## A table of ionisation energy, electron affinity and band gap for films with (11-20) faces

For each of 19 films with (11-20) faces, the table shows the ionisation energy, electron affinity and band gap. These are calculated values (TPSS, VASP). Relaxation of the structures was done separately, with PBEsol.

| crystal | crystal structure | film | ionisation energy (eV) | electron affinity (eV) | band gap (eV) |
|---|---|---|---|---|---|
| CsKPtC2(11-20) | – | 10 Å, Cs at the surface | 1.744 | 0.9 | 0.9 |
| RbKPtC2(11-20) | – | 10 Å, Rb at the surface | 1.842 | 1.1 | 0.8 |
| K2PtC2(11-20) | – | 10 Å, K at the surface | 2.122 | 1.5 | 0.6 |
| KNaPtC2(11-20) | – | 10 Å, Na at the surface | 3.080 | 2.8 | 0.3 |
| Pb2SeS(11-20) | P3m1 | 10.4 Å | 4.411 | 3.9 | 0.5 |
| Ge4SnTe4Se(11-20) | R3m | 8.4 Å | 4.603 | 4.0 | 0.6 |
| CaPbTe2(11-20) | R-3m | 9.0 Å | 4.674 | 3.1 | 1.5 |
| Al2Ga4BiSbP4(11-20) | – | 8 Å, Bi at the surface | 4.787 | 3.9 | 0.9 |
| GaIn4Sb2P3(11-20) | R3m | 6.4 Å | 4.935 | 4.5 | 0.4 |
| AlGa2SbP2(11-20) | – | 8 Å, Sb at the surface | 5.029 | 4.1 | 0.9 |
| Al2PN(11-20) | R3m | 6.9 Å | 5.294 | 3.7 | 1.5 |
| Cd3TeSe2(11-20) | P3m1 | 4.4 Å | 5.592 | 3.5 | 2.1 |
| Al3AsP2(11-20) | P3m1 | 9.8 Å | 5.618 | 4.7 | 0.9 |
| Zn2SeS(11-20) | R3m | 7.8 Å | 5.895 | 3.5 | 2.4 |
| Ag2IBr(11-20) | R3m | 8.9 Å | 5.911 | 4.0 | 1.9 |
| GaAlP2(11-20) | P3m1 | 3.8 Å | 5.917 | 3.7 | 2.2 |
| BeCdSeS(11-20) | R3m | 5.8 Å | 6.025 | 3.6 | 2.4 |
| MgCd2S3(11-20) | P3m1 | 4.1 Å | 6.220 | 3.5 | 2.8 |
| AlGaO3(11-20) | R3m | 6.2 Å | 6.804 | 4.2 | 2.6 |

- The highest ionisation energy belongs to AlGaO3(11-20) (6.804 eV), the lowest ionisation energy to CsKPtC2(11-20) (1.744 eV).
- There is a clear tendency here. Where the ionisation energy is higher, the band gap is usually larger too.
- GaIn4Sb2P3(11-20) and CsKPtC2(11-20) run the other way. The ionisation energy of GaIn4Sb2P3(11-20), at 4.935 eV, is higher than the 1.744 eV of CsKPtC2(11-20), yet the band gap of GaIn4Sb2P3(11-20) is smaller, at 0.4 eV against 0.9 eV.
- Cd3TeSe2(11-20) and Al3AsP2(11-20) are almost level in ionisation energy, at 5.592 eV and 5.618 eV. In band gap they are well apart, at 2.1 eV and 0.9 eV.
- In the table, 4 crystals contain carbon. Their mean ionisation energy is 2.197 eV, compared with 5.448 eV for the rest.